For 15 single layers, we calculated the ionisation energy, band gap and electron affinity with r2SCAN+D3(BJ)-ATM, using the unnamed code. The results are collected in the table below.

| crystal | ionisation energy (eV) | band gap (eV) | electron affinity (eV) |
|---|---|---|---|
| ZnH2O2 | 4.042 | 2.94 | 1.1 |
| HfTeS | 4.821 | 0.23 | 4.6 |
| GeSbTe3 | 5.068 | 0.98 | 4.1 |
| AlN | 5.551 | 3.47 | 2.1 |
| WSeS | 5.569 | 1.84 | 3.7 |
| Sn2O3 | 5.622 | 2.42 | 3.2 |
| AlHS2 | 5.632 | 2.41 | 3.2 |
| AlHSO | 5.895 | 4.07 | 1.8 |
| ZrHf2Se6 | 5.927 | 0.93 | 5.0 |
| AlHO2 | 5.945 | 5.08 | 0.9 |
| NbBr2O | 5.960 | 1.14 | 4.8 |
| BN | 6.037 | 5.23 | 0.8 |
| Y2Te2Se | 6.165 | 1.34 | 4.8 |
| InSe | 6.232 | 2.03 | 4.2 |
| CdMoTeO6 | 8.299 | 3.61 | 4.7 |

Crystals with a larger electron affinity tend to have a smaller band gap, although the trend is not strict. CdMoTeO6 runs against this trend. Its electron affinity is larger than that of WSeS (4.7 eV against 3.7 eV), yet its band gap is larger (3.61 eV against 1.84 eV). A further exception is found for NbBr2O and HfTeS: NbBr2O has the larger electron affinity (4.8 eV against 4.6 eV), yet its band gap of 1.14 eV is larger than the value of 0.23 eV for HfTeS. A mean band gap of 3.76 eV is found for the 4 crystals that contain aluminium, compared with 2.06 eV for the rest.